### Calculated elastic constant C33, maximum zone-centre phonon frequency without LO shift and Young's modulus of crystals of two elements

I calculated elastic constant C33, maximum zone-centre phonon frequency without LO shift and Young's modulus for 14 crystals of two elements with rev-vdW-DF2, using VASP 6.6.1. The results are collected in the table below.

```json
[
  {"crystal": "SnO (P4/nmm)", "C33 (GPa)": 33, "max. phonon at Γ, no LO shift (cm⁻¹)": 443.85, "Young's modulus (GPa)": 60.68},
  {"crystal": "HfS2 (CdI2 type)", "C33 (GPa)": 40, "max. phonon at Γ, no LO shift (cm⁻¹)": 328.45, "Young's modulus (GPa)": 66.67},
  {"crystal": "PtS2 (CdI2 type)", "C33 (GPa)": 28, "max. phonon at Γ, no LO shift (cm⁻¹)": 325.96, "Young's modulus (GPa)": 94.73},
  {"crystal": "FeCl2 (R-3m)", "C33 (GPa)": 34, "max. phonon at Γ, no LO shift (cm⁻¹)": 273.77, "Young's modulus (GPa)": 36.45},
  {"crystal": "TaSe2 (CdI2 type)", "C33 (GPa)": 49, "max. phonon at Γ, no LO shift (cm⁻¹)": 261.93, "Young's modulus (GPa)": 74.77},
  {"crystal": "NiCl2 (R-3m)", "C33 (GPa)": 33, "max. phonon at Γ, no LO shift (cm⁻¹)": 261.00, "Young's modulus (GPa)": 42.70},
  {"crystal": "MgI2 (CdI2 type)", "C33 (GPa)": 23, "max. phonon at Γ, no LO shift (cm⁻¹)": 258.74, "Young's modulus (GPa)": 26.20},
  {"crystal": "MnCl2 (R-3m)", "C33 (GPa)": 27, "max. phonon at Γ, no LO shift (cm⁻¹)": 246.45, "Young's modulus (GPa)": 30.97},
  {"crystal": "ZrSe2 (CdI2 type)", "C33 (GPa)": 41, "max. phonon at Γ, no LO shift (cm⁻¹)": 243.86, "Young's modulus (GPa)": 58.48},
  {"crystal": "CaCl2 (R-3m)", "C33 (GPa)": 18, "max. phonon at Γ, no LO shift (cm⁻¹)": 233.29, "Young's modulus (GPa)": 26.79},
  {"crystal": "FeBr2 (CdI2 type)", "C33 (GPa)": 28, "max. phonon at Γ, no LO shift (cm⁻¹)": 219.57, "Young's modulus (GPa)": 32.61},
  {"crystal": "HfSe2 (CdI2 type)", "C33 (GPa)": 40, "max. phonon at Γ, no LO shift (cm⁻¹)": 214.99, "Young's modulus (GPa)": 60.63},
  {"crystal": "HgCl2 (R-3m)", "C33 (GPa)": 24, "max. phonon at Γ, no LO shift (cm⁻¹)": 210.13, "Young's modulus (GPa)": 11.47},
  {"crystal": "HfTe2 (CdI2 type)", "C33 (GPa)": 41, "max. phonon at Γ, no LO shift (cm⁻¹)": 178.19, "Young's modulus (GPa)": 52.75}
]
```

Sorting by elastic constant C33 shows a tendency: the crystals with a higher elastic constant C33 mostly have a higher Young's modulus. This does not hold for HfTe2 and PtS2. Although HfTe2 has the higher elastic constant C33 (41 GPa against 28 GPa), its Young's modulus of 52.75 GPa is lower than that of PtS2, 94.73 GPa. Of all the crystals, TaSe2 has the highest elastic constant C33, at 49 GPa, and CaCl2 has the lowest, at 18 GPa.